The table below contains 10 crystals of space group R-3m that contain oxygen. For each of them it gives the elastic constant C12 and longitudinal speed of sound, which were calculated with SevenNet-l3i5+D3(BJ) using SevenNet.

| crystal | C12 (GPa) | longitudinal speed of sound (km/s) |
|---|---|---|
| Zr3Hf2O10 | 164.1 | 6.8 |
| Mg2AlGa3O8 | 125.9 | 7.6 |
| Sc3Zn2AlO8 | 117.4 | 7.6 |
| Zn2AlIn3O8 | 117.3 | 6.3 |
| Mg4ZnO5 | 88.7 | 8.1 |
| ScAuO2 | 79.9 | 4.7 |
| Ba3Ta2O8 | 40.9 | 4.0 |
| Cs2CdS2O6 | 39.1 | 3.5 |
| Cs3RbO2 | 12.0 | 2.2 |
| CsNaI2O8 | 8.5 | 2.5 |

The highest elastic constant C12 in the table belongs to Zr3Hf2O10, at 164.1 GPa. The lowest belongs to CsNaI2O8, at 8.5 GPa. There is a tendency, with some exceptions, for the longitudinal speed of sound to be higher in crystals where the elastic constant C12 is higher. Compare Zr3Hf2O10 with Mg4ZnO5. Although Zr3Hf2O10 has the higher elastic constant C12 (164.1 GPa, against 88.7 GPa for Mg4ZnO5), its longitudinal speed of sound of 6.8 km/s is lower than the 8.1 km/s of Mg4ZnO5. The mean elastic constant C12 is 19.9 GPa for the 3 crystals that contain caesium and 104.9 GPa for all the others.